This screening covered 8 crystals of space group C2/m. Their Young's modulus and density were computed with PET-OMAD-S in UPET and are collected in the table.

```
crystal	Young's modulus (GPa)	density (g/cm³)
Cd4TeSe2S	73.6	6.955
Ta2Nb2VN5	309.0	10.943
AgAu4	72.4	17.619
Li4Sc2TaNbS8	103.7	4.117
Al2GaCu3S6	55.7	3.801
NbMoSi4	317.0	6.022
YSc3In2N6	288.5	6.096
Ba3Ge2Pb7	34.7	8.906
```

The highest density in the table, 17.619 g/cm³, is found for AgAu4. At the other end, Al2GaCu3S6 has the lowest density, 3.801 g/cm³. Knowing the density of a crystal in this set tells us little about its Young's modulus. Among the crystals that contain sulfur, 3 in number, the mean density is 4.958 g/cm³, against 9.917 g/cm³ among the others.